Calculations with r2SCAN in VASP have given us the maximum atomic spin moments of 15 crystals that contain molybdenum, which are set out in the table below. No calculation stands behind the mean atomic mass, which we obtained from the formula of each crystal.

\begin{tabular}{lrrr}
\hline
crystal & structure & mean atomic mass (u) & max. spin moment of an atom (μB) \\
\hline
V3MoO8 & C2/m & 31.40 & 1.5 \\
K3MoI6 & Fm-3m & 97.46 & 2.5 \\
Al2FeCo4Mo & R-3m & 55.19 & 3.0 \\
Al2Mo & antifluorite & 49.97 & 1.7 \\
Cs2TlMoF6 & Fm-3m & 68.01 & 2.6 \\
NbIr2MoSi2 & Pmc2\_1 & 104.91 & 0.7 \\
TaIr2MoSi2 & Pmn2\_1 & 119.58 & 0.8 \\
K3MoBr6 & Fm-3m & 69.27 & 2.5 \\
K3MoCl6 & Fm-3m & 42.59 & 2.5 \\
Nb3MoO8 & Cmmm & 41.89 & 2.0 \\
HfVMo2O8 & C222 & 45.78 & 1.6 \\
TiV3Mo8 & P-4m2 & 80.69 & 1.3 \\
Hf2TiMoO8 & Pmm2 & 52.40 & 1.7 \\
Ta2VMoO6 & R3 & 60.48 & 2.2 \\
MoP2 & Pa-3 & 52.63 & 2.1 \\
\hline
\end{tabular}

No consistent trend links the mean atomic mass to the maximum atomic spin moment across these crystals. On average, the maximum atomic spin moment is 2.5 μB among the 3 crystals that contain potassium, compared with 1.8 μB among the rest of the table.